Calculated maximum atomic spin moment and density of states near the Fermi level of crystals of four elements

Using revPBE in Quantum ESPRESSO, I worked out the maximum atomic spin moment and density of states near the Fermi level for 12 crystals of four elements, and these calculated values make up the table below. All structures had first been relaxed with PBE, and these relaxed structures were then used for the calculations. The mean atomic mass in the table is not a calculated result, as it follows directly from the chemical formula.

```
crystal             mean atomic mass (u)  max. spin moment of an atom (μB)  DOS within 0.2 eV of the Fermi level (states/eV per atom)
Ba2TaRuO6 (P4/mmm)                  65.3                             0.587                                                        0.3
Ba2TaFeO6 (P4/mmm)                  60.7                             3.409                                                        0.2
BaSrRu2O6 (Imm2)                    52.3                             1.038                                                        0.4
NbVWO6 (Cm)                         47.1                             1.374                                                        0.5
TiFe2BiO6 (R3)                      46.5                             3.455                                                        0.7
La2FeBiO6 (P-6m2)                   63.9                             3.211                                                        0.3
NbFePb2O6 (P4/mmm)                  65.9                             3.378                                                        0.2
Ti2NiCuO6 (R3)                      31.4                             1.582                                                        0.4
V4CoNiPt2 (Pm)                      88.9                             0.906                                                        0.9
FeIrBi2O6 (P4mm)                    76.2                             3.451                                                        0.4
CoIrBi2O6 (P4mm)                    76.5                             2.140                                                        0.7
BaRu2PbO6 (Imm2)                    64.3                             1.038                                                        0.4
```

Looking at the maximum atomic spin moment, the two ends of the range are TiFe2BiO6 at 3.455 μB and Ba2TaRuO6 at 0.587 μB. For these crystals, the mean atomic mass and the maximum atomic spin moment seem to vary independently of each other. The calculations say nothing about whether all these crystals can be made, and a number of them exist only on paper.